## The Debye temperature, Young's modulus, Poisson's ratio and volume per atom of crystals of space group Pm that contain platinum

I ran PET-OMat-S calculations in UPET for 11 crystals of space group Pm that contain platinum, and the table gives the Debye temperature, Young's modulus, Poisson's ratio and volume per atom that came out of them.

| crystal | elastic Debye temperature (K) | Young's modulus (GPa) | Poisson's ratio | volume per atom (Å³) |
|---|---|---|---|---|
| CoNiPdPt | 357.2 | 218 | 0.283 | 13.3 |
| PdPt2IrSi4 | 365.4 | 212 | 0.301 | 15.0 |
| CoNi2PdPt | 373.1 | 222 | 0.310 | 12.9 |
| Mn2Fe3Ni4Pt3 | 448.2 | 317 | 0.312 | 11.8 |
| Al4NiPtIr2 | 362.2 | 200 | 0.315 | 13.9 |
| CoPd2PtSi4 | 384.2 | 173 | 0.319 | 14.3 |
| Nb2PtIrW4 | 332.3 | 280 | 0.321 | 16.4 |
| Ni3Pt5Si6Ge2 | 322.9 | 156 | 0.337 | 14.6 |
| Fe9NiPdPt | 305.8 | 117 | 0.363 | 12.5 |
| Zn3Pt3Sn2 | 194.7 | 75 | 0.364 | 17.7 |
| Pd3Pt3SiGe2 | 234.0 | 107 | 0.389 | 15.4 |

As a tendency, the Debye temperature falls as the Poisson's ratio rises in this table. CoPd2PtSi4 and CoNiPdPt go against this: with 0.319 against 0.283, CoPd2PtSi4 has the higher Poisson's ratio, while its Debye temperature (384.2 K) is higher than that of CoNiPdPt (357.2 K). Another case I want to point out involves Mn2Fe3Ni4Pt3 and PdPt2IrSi4. I obtain a Poisson's ratio of 0.312 for Mn2Fe3Ni4Pt3 and 0.301 for PdPt2IrSi4, so Mn2Fe3Ni4Pt3 has the higher Poisson's ratio. The Debye temperature of Mn2Fe3Ni4Pt3, however, is higher, with 448.2 K for Mn2Fe3Ni4Pt3 against 365.4 K for PdPt2IrSi4. If I take the 3 crystals that contain cobalt, their Poisson's ratios average 0.304. For the rest of the table the average is 0.338. In Poisson's ratio, Fe9NiPdPt and Zn3Pt3Sn2 are nearly twins (0.363 and 0.364). In Debye temperature they are not, with 305.8 K for Fe9NiPdPt and 194.7 K for Zn3Pt3Sn2. The highest Poisson's ratio in the table belongs to Pd3Pt3SiGe2, at 0.389, and the lowest to CoNiPdPt, at 0.283.